# Crystals of space group P4/mmm: density and volume per atom

This table gives 11 crystals of space group P4/mmm with their density and volume per atom, calculated in UPET 0.3.1 with PET-OMAD-S. The mean atomic mass is fixed by the formula and is not a result of the runs.

| crystal | density (g/cm³) | mean atomic mass (u) | volume per atom (Å³) |
|---|---|---|---|
| Zr2AsN | 7.001 | 67.8 | 16.091 |
| CaCuO2 | 4.904 | 33.9 | 11.481 |
| Sr2NbAlO6 | 5.448 | 39.1 | 11.922 |
| BaSr2Ti3O9 | 5.521 | 40.0 | 12.033 |
| CoPdSi4 | 5.503 | 46.3 | 13.967 |
| Ge2TeS | 5.573 | 76.2 | 22.712 |
| Cs2InBiCl6 | 3.881 | 80.2 | 34.330 |
| Rb2ClF | 3.142 | 56.3 | 29.784 |
| K2IF | 2.720 | 56.0 | 34.206 |
| WMo5 | 11.932 | 110.6 | 15.392 |
| Rb2TaNbO6 | 6.885 | 54.1 | 13.043 |

- Crystals with a larger volume per atom mostly have a higher mean atomic mass, with some exceptions.
- K2IF and WMo5 go against this: K2IF has the larger volume per atom (34.206 Å³ against 15.392 Å³) but the lower mean atomic mass (56.0 u against 110.6 u).
- Crystals that contain oxygen (4 of them) average 12.120 Å³ in volume per atom. The others average 23.783 Å³.